For 14 crystals that contain molybdenum, the table gives the density and volume per atom. These are calculated values, obtained with LDA in VASP.

| crystal | structure | density (g/cm³) | volume per atom (Å³) |
|---|---|---|---|
| TaMoO4 | P-42_1m | 8.494 | 11.107 |
| ZrMoS4 | P-6m2 | 4.626 | 18.869 |
| ReMoP2Cl2 | P-6m2 | 7.154 | 16.055 |
| TaMoSe2S2 | P-6m2 | 7.325 | 18.853 |
| ZrMo2 | cubic Laves | 8.947 | 17.515 |
| TaW5Mo2 | I4/mmm | 17.278 | 15.521 |
| TiMo7 | C2/m | 9.937 | 15.030 |
| MoB | I4_1/amd | 8.829 | 10.040 |
| W3MoN4 | P-6m2 | 14.702 | 9.932 |
| MoTe3O12 | Im-3m | 5.244 | 13.275 |
| Cr3MoO12 | Cmmm | 3.906 | 11.796 |
| IrRu2MoO8 | Cmm2 | 8.224 | 10.404 |
| Nb3Co7Mo3 | R3m | 10.066 | 12.424 |
| TiMoN2 | P6_3/mmc | 7.535 | 9.467 |

Knowing the volume per atom of a crystal here tells you little about its density. A useful relation: density equals mean atomic mass over volume per atom. Taking the mass in u and the volume in Å³, one multiplies by 1.6605 to obtain g/cm³. With almost equal volume per atom (10.040 Å³ for MoB, 9.932 Å³ for W3MoN4), these two still differ clearly in density: 8.829 g/cm³ against 14.702 g/cm³. In this table, ZrMoS4 has the largest volume per atom, at 18.869 Å³, and TiMoN2 the smallest, at 9.467 Å³.